Calculated distance to the site's neighbours and change in volume per atom of tin-doped crystals

Below are distance to the site's neighbours and change in volume per atom of 9 tin-doped crystals. All values were calculated with MACE-MPA-0 in MACE.

\begin{tabular}{lrrrr}
\hline
crystal & crystal structure & defect & mean distance to neighbours (Å) & change in volume (\%) \\
\hline
CdTe & wurtzite & Sn-doped, cell of 36 atoms & 3.133 & 1.75 \\
Ag & fcc & Sn-doped, cell of 27 atoms & 2.982 & 1.07 \\
AlCu & C2/m & Sn-doped, cell of 30 atoms & 2.814 & 2.26 \\
GaInAsN & P3m1 & Sn-doped, cell of 32 atoms & 2.734 & 0.49 \\
Al3Ga3AsP5 & Cm & Sn-doped, cell of 24 atoms & 2.552 & 1.67 \\
AlP & wurtzite & Sn-doped, cell of 36 atoms & 2.528 & 0.95 \\
VMoN2 & P-6m2 & Sn-doped, cell of 32 atoms & 2.259 & 1.56 \\
BiFeO3 & R3c & Sn-doped, cell of 30 atoms & 2.162 & -1.36 \\
Al5InN6 & P31m & Sn-doped, cell of 36 atoms & 2.095 & 2.88 \\
\hline
\end{tabular}

- Sn-doped CdTe has the largest distance to the site's neighbours in the table, 3.133 Å, and Sn-doped Al5InN6 the smallest, 2.095 Å.
- The distance to the site's neighbours does not follow the change in volume per atom in any clear way here.
- Among the 3 crystals that contain nitrogen, the mean distance to the site's neighbours is 2.363 Å. Among the others it is 2.695 Å.